**Density of states near the Fermi level, density and mean nearest-neighbour distance of crystals that contain iridium**

In this example, 11 crystals that contain iridium are compared. Their density of states near the Fermi level, density and mean nearest-neighbour distance were calculated with MS2, using VASP 6.6.1. The mean atomic mass in the table is not a result of the calculations. It follows directly from the formula.

| crystal | structure | DOS within 0.2 eV of the Fermi level (states/eV per atom) | density (g/cm³) | mean nearest-neighbour distance (Å) | mean atomic mass (u) |
|---|---|---|---|---|---|
| Ir3Mo | Cu3Au type | 0.8 | 19.641 | 2.719 | 168.15 |
| Ir2Ru | Amm2 | 1.0 | 19.469 | 2.670 | 161.84 |
| YIr2 | cubic Laves | 0.6 | 14.900 | 2.805 | 157.78 |
| SrIr2 | cubic Laves | 1.0 | 13.962 | 2.863 | 157.35 |
| IrSn2 | fluorite | 0.4 | 11.267 | 2.740 | 143.21 |
| CaIr2 | cubic Laves | 0.9 | 13.386 | 2.803 | 141.51 |
| IrRu5WMo | Amm2 | 0.8 | 14.684 | 2.664 | 122.17 |
| LiIn2Ir | Heusler | 0.4 | 10.686 | 2.787 | 107.20 |
| Co2AgIr | P4/mmm | 0.7 | 12.934 | 2.648 | 104.49 |
| AlCuIr | half-Heusler | 0.4 | 10.566 | 2.435 | 94.25 |
| Al2CoIr | I4/mmm | 0.3 | 10.190 | 2.523 | 76.28 |

A higher density mostly goes with a higher density of states near the Fermi level in this table, but not in every case. An exception to this tendency is formed by Ir3Mo and SrIr2. The density of Ir3Mo is higher (19.641 g/cm³ against 13.962 g/cm³), yet its density of states near the Fermi level (0.8 states/eV per atom) is lower than that of SrIr2 (1.0 states/eV per atom).